Comparing formation energy, maximum atomic spin moment and volume per atom across crystals that contain indium

Below, the table shows the formation energy, maximum atomic spin moment and volume per atom of 19 crystals that contain indium, as we calculate them with PBE+U in VASP 6.6.1. The column for mean atomic mass needs no calculation, since the formula alone determines it.

| crystal | structure | formation energy (eV/atom) | max. spin moment of an atom (μB) | volume per atom (Å³) | mean atomic mass (u) |
|---|---|---|---|---|---|
| Eu4In2C | I4_1/amd | -0.094 | 6.76 | 30.17 | 121 |
| Gd3InCu8 | P6_3/mmc | -0.168 | 7.03 | 17.58 | 91 |
| Gd5In11Ni6 | Cmmm | -0.396 | 6.93 | 21.11 | 109 |
| Sr2EuIn7 | Cmcm | -0.402 | 6.76 | 30.16 | 113 |
| EuMgIn3Pd | P2_1/m | -0.441 | 6.74 | 24.76 | 105 |
| EuIn2Ir4Ge4 | I-42m | -0.475 | 6.72 | 19.69 | 131 |
| EuIn3Au3 | Pmmn | -0.480 | 6.74 | 24.20 | 155 |
| Eu2InPd2 | C2/c | -0.679 | 6.75 | 25.56 | 126 |
| MnIn2Pd3O8 | P-1 | -1.365 | 3.99 | 12.22 | 52 |
| InNi2SbO6 | R3 | -1.690 | 1.77 | 11.46 | 45 |
| V2In2Tl2O7 | P-3m1 | -1.839 | 0.00 | 19.00 | 66 |
| Mn2CrInO5 | P6_3/mmc | -1.990 | 4.57 | 13.11 | 40 |
| V2InTlO8 | P-1 | -1.996 | 0.00 | 14.93 | 46 |
| Mn3Cr2InO9 | P6_3cm | -2.054 | 3.92 | 11.28 | 35 |
| Ba2In2CoO6 | Cm | -2.162 | 2.55 | 16.50 | 60 |
| V3InO8 | Pnnm | -2.326 | 1.86 | 13.52 | 33 |
| Ca3Mn2InO8 | Pmm2 | -2.518 | 3.50 | 12.45 | 34 |
| Sr3CrInO6 | R-3c | -2.745 | 2.92 | 14.29 | 48 |
| KMnInF6 | Imma | -2.935 | 4.67 | 19.01 | 36 |

The volume per atom ranges from 11.28 Å³ for Mn3Cr2InO9 up to 30.17 Å³ for Eu4In2C. Most crystals follow one pattern here: the higher the mean atomic mass, the larger the volume per atom. The trend breaks for MnIn2Pd3O8 and KMnInF6. Although the mean atomic mass of MnIn2Pd3O8 is higher (52 u, compared with 36 u for KMnInF6), the volume per atom of MnIn2Pd3O8 is smaller (12.22 Å³, compared with 19.01 Å³). The same happens with InNi2SbO6 and V3InO8. InNi2SbO6 has the higher mean atomic mass, at 45 u compared with 33 u for V3InO8, but its volume per atom is smaller, at 11.46 Å³ against 13.52 Å³. If we split the table, the 6 crystals that contain europium reach a mean volume per atom of 25.76 Å³, and the rest reach 15.11 Å³.